Using SevenNet-l3i5+D3(BJ) as implemented in SevenNet, the density and volume per atom were calculated for 11 crystals that contain bismuth. The results are shown below. The mean atomic mass is not a result of the calculations. It follows directly from the chemical formula.

| crystal | density (g/cm³) | volume per atom (Å³) | mean atomic mass (u) |
|---|---|---|---|
| Li9Bi2Sb (Immm) | 4.8 | 17.370 | 50.18 |
| TaBiO4 (Cmc2_1) | 9.0 | 13.887 | 75.65 |
| BiClO (P4/nmm) | 7.8 | 18.574 | 86.81 |
| Mg3Bi2 (P-3m1) | 5.9 | 27.535 | 98.17 |
| BiBrO (P4/nmm) | 8.2 | 20.654 | 101.63 |
| Bi2SeO2 (I4/mmm) | 9.5 | 18.441 | 105.79 |
| Bi2TeS2 (R-3m) | 7.2 | 28.206 | 121.94 |
| InBiTe2S (Cm) | 7.1 | 28.452 | 122.21 |
| NbBiTe4 (Imma) | 7.1 | 31.517 | 135.38 |
| Bi2Sb2Te5Se (P1) | 7.2 | 31.627 | 137.85 |
| Bi2Te2S (R3m) | 7.8 | 30.150 | 141.04 |

The largest volume per atom in the table is that of Bi2Sb2Te5Se, at 31.627 Å³. At the other end stands TaBiO4, with 13.887 Å³. On the whole, a higher mean atomic mass goes with a larger volume per atom in this table. A case that runs against it is Bi2SeO2, whose mean atomic mass of 105.79 u exceeds the 98.17 u of Mg3Bi2, while its volume per atom of 18.441 Å³ is smaller than the value for Mg3Bi2, 27.535 Å³.